# Calculated electron affinity and ionisation energy for a set of films with (11-20) faces

The table below collects the electron affinity and ionisation energy of 15 films with (11-20) faces, all of which were calculated at the PBEsol level with Quantum ESPRESSO.

```
crystal,crystal structure,film,electron affinity (eV),ionisation energy (eV)
GaAgO2(11-20),P3m1,6.3 Å,5.31,6.154
CdPb3S4(11-20),R-3m,6.1 Å,4.40,4.751
AlGa2P3(11-20),P3m1,7.7 Å,4.33,5.511
Al4InAs3P2(11-20),R3m,8.0 Å,4.28,5.405
Mg2ZnCdO4(11-20),R-3m,6.1 Å,4.20,4.884
AlBPN(11-20),R3m,9.5 Å,4.12,5.056
Pb5Te2Se2S(11-20),R3m,6.6 Å,4.08,4.585
In2SbAs(11-20),R3m,8.9 Å,4.02,4.744
ZnCdSeS(11-20),R3m,4.1 Å,3.68,5.897
AlInBiP(11-20),R3m,4.3 Å,3.59,5.027
Zn2TeS(11-20),P3m1,8.1 Å,3.50,5.487
Cd5Te4S(11-20),R3m,4.5 Å,3.49,5.473
CsRbSnF6(11-20),P3m1,9.3 Å,3.09,8.159
HfTa2O6(11-20),P-3m1,5.4 Å,3.05,3.229
MgO(11-20),wurtzite,5.0 Å,2.62,5.446
```

- The ionisation energy spans the range from 3.229 eV for HfTa2O6(11-20) to 8.159 eV for CsRbSnF6(11-20).
- Knowing the electron affinity of a crystal in this set says little about its ionisation energy, since the two vary without any evident pattern.
- CsRbSnF6(11-20) and HfTa2O6(11-20) have nearly the same electron affinity, 3.09 eV and 3.05 eV, but clearly different ionisation energies, 8.159 eV and 3.229 eV.